**Crystals of space group Pm-3m that contain sulfur, calculated density, transverse speed of sound and lattice parameter a**

In the table below, 6 crystals of space group Pm-3m that contain sulfur are listed together with their density, transverse speed of sound and lattice parameter a, which were calculated with PET-MAD-S 1.6+D3(BJ) using UPET 0.3.1. It should be noted that the mean atomic mass is taken from the formula rather than from the calculations.

```
crystal  density (g/cm³)  mean atomic mass (u)  transverse speed of sound (km/s)   a (Å)
Ca4SeS3             2.96                  41.9                               3.7  5.7290
Ca4Se3S             3.57                  53.7                               3.2  5.8457
Na8SeS3             2.16                  29.9                               3.0  6.5097
Na8Se3S             2.57                  37.7                               2.6  6.6395
Rb8SeS3             3.05                  71.6                               1.6  7.7615
Rb8Se3S             3.21                  79.4                               1.4  7.8980
```

The lowest transverse speed of sound is obtained for Rb8Se3S, with 1.4 km/s, and the highest for Ca4SeS3, with 3.7 km/s. The order of the crystals by transverse speed of sound is the exact reverse of their order by lattice parameter a, without exception.